Each row gives the calculated density of states near the Fermi level and distance to the site's neighbours of one of 9 point defects in crystals that contain molybdenum (r2SCAN+D3(BJ), the unnamed code).

```
crystal     crystal structure                      defect  DOS within 0.4 eV of the Fermi level (states/eV per atom)  mean distance to neighbours (Å)
NbW2MoS8                 Pmm2  Br-doped, cell of 48 atoms                                                        0.2                            2.594
Mo3Ge                   Pm-3n                     8.33% W                                                        0.5                            2.854
NbW2MoSe8                P3m1  In-doped, cell of 48 atoms                                                        0.3                            2.659
TaMo3S8                 P-6m2                     12.5% N                                                        0.1                            2.035
Nb2WMoS8                 Pmm2  Ta-doped, cell of 48 atoms                                                        0.4                            2.443
MoN                   WC type   S-doped, cell of 36 atoms                                                        0.5                            2.313
ZrMoN2                  P-6m2   C-doped, cell of 36 atoms                                                        0.4                            2.269
W2Mo2Te7Se                 Pm  Sb-doped, cell of 24 atoms                                                        0.3                            2.736
TaMoSe2S2               P-6m2   P-doped, cell of 24 atoms                                                        0.4                            2.448
```

The largest distance to the site's neighbours belongs to Mo3Ge with 8.33% W (2.854 Å), the smallest to TaMo3S8 with 12.5% N (2.035 Å). These data show no clear trend of density of states near the Fermi level with distance to the site's neighbours.